Minimum direct gap, electron affinity and ionisation energy of films with (110) faces

Below are 18 films with (110) faces with their minimum direct gap, electron affinity and ionisation energy, all computed at the PBEsol level using GPAW 26.7.0.

| crystal | crystal structure | film | minimum direct gap (eV) | electron affinity (eV) | ionisation energy (eV) |
|---|---|---|---|---|---|
| HfC(110) | zinc blende | 10.6 Å | 0.4 | 3.05 | 3.21 |
| LiAsSe2(110) | C2/m | 5.4 Å | 0.4 | 4.76 | 5.16 |
| In5Sb3As2(110) | – | 12 Å, As at the surface | 0.4 | 4.20 | 4.65 |
| In2SbP(110) | – | 9 Å, P at the surface | 0.5 | 4.35 | 4.87 |
| InSb(110) | – | 9 Å, Sb at the surface | 0.8 | 3.86 | 4.56 |
| InBi(110) | zinc blende | 4.8 Å | 1.1 | 3.70 | 4.45 |
| ScAlN2(110) | P4/mmm | 8.6 Å | 1.3 | 2.40 | 3.67 |
| PbSnS2(110) | P4/mmm | 5.8 Å | 1.3 | 3.03 | 4.31 |
| MgS(110) | rock salt | 9.2 Å | 1.4 | 3.52 | 4.95 |
| GaB2As3(110) | Cmc2_1 | 10.7 Å | 1.4 | 4.07 | 4.85 |
| GaP(110) | zinc blende | 13.5 Å | 1.7 | 4.40 | 5.30 |
| Ti2N2O(110) | Cmc2_1 | 20.5 Å | 2.1 | 2.57 | 4.66 |
| MgSiN2(110) | I-42d | 4.9 Å | 2.3 | 3.01 | 5.04 |
| TaAlO4(110) | I4_1md | 9.2 Å | 3.0 | 4.99 | 7.99 |
| NaC(110) | I4_1/acd | 11.8 Å | 3.1 | 1.83 | 4.94 |
| ZrTiO4(110) | C2/m | 7.3 Å | 3.4 | 4.00 | 7.40 |
| CsF(110) | rock salt | 8.5 Å | 4.4 | 0.76 | 5.19 |
| SiO2(110) | C222_1 | 8.7 Å | 5.3 | 3.08 | 8.27 |

In this set, the ionisation energy is highest for SiO2(110) (8.27 eV) and lowest for HfC(110) (3.21 eV). Looking across the table, ionisation energy and minimum direct gap mostly move together, a higher ionisation energy usually meaning a larger minimum direct gap. Compare LiAsSe2(110) and Ti2N2O(110): LiAsSe2(110) has the higher ionisation energy, 5.16 eV against 4.66 eV, yet its minimum direct gap of 0.4 eV is smaller than the 2.1 eV found for Ti2N2O(110). Another exception is In5Sb3As2(110). Compared with ScAlN2(110), it has a higher ionisation energy, 4.65 eV against 3.67 eV, yet a minimum direct gap that is smaller, 0.4 eV against 1.3 eV. Averaged over the 4 entries that contain oxygen, the ionisation energy is 7.08 eV. For the rest it is 4.65 eV.